# Distance to the site's neighbours and change in volume per atom of point defects in crystals that contain mercury

Here we collect the distance to the site's neighbours and change in volume per atom of 12 point defects in crystals that contain mercury. Every value was calculated with SevenNet-0, using SevenNet 0.13.0.

| crystal | crystal structure | defect | mean distance to neighbours (Å) | change in volume (%) |
|---|---|---|---|---|
| HgTe | zinc blende | 25% I | 3.13 | 3.848 |
| Mg2HgSeS2 | P3m1 | Br-doped, cell of 24 atoms | 2.89 | 1.274 |
| Zn3HgTe4 | P3m1 | 16.7% Al | 2.72 | 1.132 |
| CaHg | CsCl type | In-doped, cell of 32 atoms | 3.30 | 0.402 |
| ZnCdHg2Te4 | Pmm2 | In-doped, cell of 32 atoms | 2.88 | 0.338 |
| CdHgTeSe | P3m1 | In-doped, cell of 36 atoms | 2.79 | 0.332 |
| ZnHgS2 | P3m1 | 11.1% Ga | 2.33 | -1.307 |
| Hg4Pt | Im-3m | 12.5% Mg | 2.65 | -1.683 |
| Cd2HgTe3 | Pm | Zn-doped, cell of 24 atoms | 2.72 | -1.730 |
| HgZnTe2 | P3m1 | 5.56% P | 2.43 | -1.958 |
| HgS | zinc blende | N-doped, cell of 32 atoms | 2.20 | -2.879 |
| MgZn3Hg2Te6 | Cm | 16.7% As | 2.57 | -3.293 |

The distance to the site's neighbours ranges from 2.20 Å for N-doped HgS up to 3.30 Å for In-doped CaHg. The distance to the site's neighbours and the change in volume per atom mostly go up together in this table: a larger distance to the site's neighbours usually comes with a larger change in volume per atom. Not all crystals follow this pattern. The distance to the site's neighbours is larger for In-doped CaHg (3.30 Å) than for Br-doped Mg2HgSeS2 (2.89 Å), whereas the change in volume per atom of In-doped CaHg (0.402 %) is smaller than that of Br-doped Mg2HgSeS2 (1.274 %). Taking the 3 crystals that contain sulfur on their own, their distance to the site's neighbours averages 2.47 Å. For the remaining crystals the mean is 2.80 Å.